Table of minimum direct gaps for crystals that contain silicon

The table lists the minimum direct gaps of 12 crystals that contain silicon, calculated with HSE06 in the unnamed code. Structures: relaxed in advance with r2SCAN, not with the method used for these values. Unlike the other columns, the mean atomic mass is fixed by the formula alone.

| crystal | structure | minimum direct gap (eV) | mean atomic mass (u) |
|---|---|---|---|
| AgSi2P3 | Imm2 | 0.4 | 43 |
| Ca3SiS | Imma | 1.1 | 36 |
| PtSi3P2 | P1 | 1.8 | 57 |
| ZnCu2SiSe4 | I-4 | 1.9 | 67 |
| TiCd2SiO6 | Fm-3m | 2.2 | 40 |
| TiSiC2 | P3m1 | 2.2 | 25 |
| ZnGa2SiN4 | I-42m | 3.9 | 36 |
| Ca2TiSiO6 | Fm-3m | 4.1 | 25 |
| Ti2SiGeO8 | I-4m2 | 4.4 | 27 |
| SiGe3O8 | Pmmm | 4.4 | 31 |
| SiC | wurtzite | 5.1 | 20 |
| ZrSiO4 | I4_1/amd | 6.7 | 31 |

ZrSiO4 has the largest minimum direct gap in the table, 6.7 eV, and AgSi2P3 the smallest, 0.4 eV. As a rule, the mean atomic mass is lower for the crystals whose minimum direct gap is larger. SiGe3O8 departs from the tendency relative to TiSiC2: a larger minimum direct gap (4.4 eV against 2.2 eV) with a higher mean atomic mass (31 u against 25 u).